The elastic constant C11, maximum zone-centre phonon frequency without LO shift and transverse speed of sound of crystals that contain molybdenum

Here the calculated elastic constant C11, maximum zone-centre phonon frequency without LO shift and transverse speed of sound are shown for 12 crystals that contain molybdenum. The values come from PBEsol calculations carried out in VASP.

```
crystal,C11 (GPa),"max. phonon at Γ, no LO shift (cm⁻¹)",transverse speed of sound (km/s)
Pd5Mo (P-62m),341.30,233,2.338
Co2Mo (P6_3/mmc),516.76,420,3.655
Ti2MoN3 (I4/mmm),519.37,610,4.658
Rb4MoS4 (P-43m),31.84,367,1.600
Ga12Mo (Im-3),146.73,211,2.494
NbMo5 (P4/mmm),468.73,266,3.393
WMoC (I-4m2),712.42,766,3.784
Ti3MoSi2 (P-3m1),252.76,393,3.071
TiMoC2 (P4/mmm),598.27,635,5.621
MoSiC2 (P3m1),342.62,804,3.903
TaNb2Mo3 (P4/mmm),416.96,257,2.872
ZrMoSi2 (R-3m),218.94,365,2.697
```

In this table, a higher transverse speed of sound mostly goes along with a higher elastic constant C11. This does not hold for Ti2MoN3 and WMoC. Although Ti2MoN3 has the higher transverse speed of sound of the two (4.658 km/s against 3.784 km/s), its elastic constant C11 is lower, at 519.37 GPa against 712.42 GPa. If only the 3 crystals that contain titanium are considered, the mean transverse speed of sound is 4.450 km/s. The remaining crystals give a mean of 2.971 km/s. The highest transverse speed of sound in the table belongs to TiMoC2 (5.621 km/s), and the lowest to Rb4MoS4 (1.600 km/s).